Using PBE in GPAW 26.7.0, we obtained the mean nearest-neighbour distance and density of 14 crystals of space group Cmmm. The table shows them. The column for mean atomic mass is derived from the formula rather than calculated.

```
crystal	mean nearest-neighbour distance (Å)	density (g/cm³)	mean atomic mass (u)
In4Br3Cl	3.395	4.92	91.81
In2Ag9Au	2.931	10.41	116.45
MgAl2	2.924	2.37	26.09
SrAg2Au3	2.923	11.18	149.04
NbWSi2Ge2	2.685	8.79	79.70
Fe2Ni3Pt3	2.601	13.75	109.13
AlCoCu2	2.538	7.18	53.25
Fe3Co	2.460	8.10	56.62
Ba2SrHf3O9	2.264	7.81	69.45
Hf3O8	2.072	7.11	60.31
TaNb3O8	2.027	6.81	48.97
Mn2Co2N	1.914	7.67	48.35
MoTe2O9	1.909	4.63	41.26
TiSiO4	1.845	4.11	23.32
```

The density is highest for Fe2Ni3Pt3, at 13.75 g/cm³, and lowest for MgAl2, at 2.37 g/cm³. In most cases, a higher density goes with a higher mean atomic mass. Compare Fe3Co with In4Br3Cl. The density of Fe3Co is higher, at 8.10 g/cm³ against 4.92 g/cm³. But its mean atomic mass is lower, at 56.62 u against 91.81 u. Although the atoms of In4Br3Cl are heavier on average, In4Br3Cl has the lower density. Its atoms occupy more space, 30.98 Å³ against 11.61 Å³ for Fe3Co. This fully explains the difference.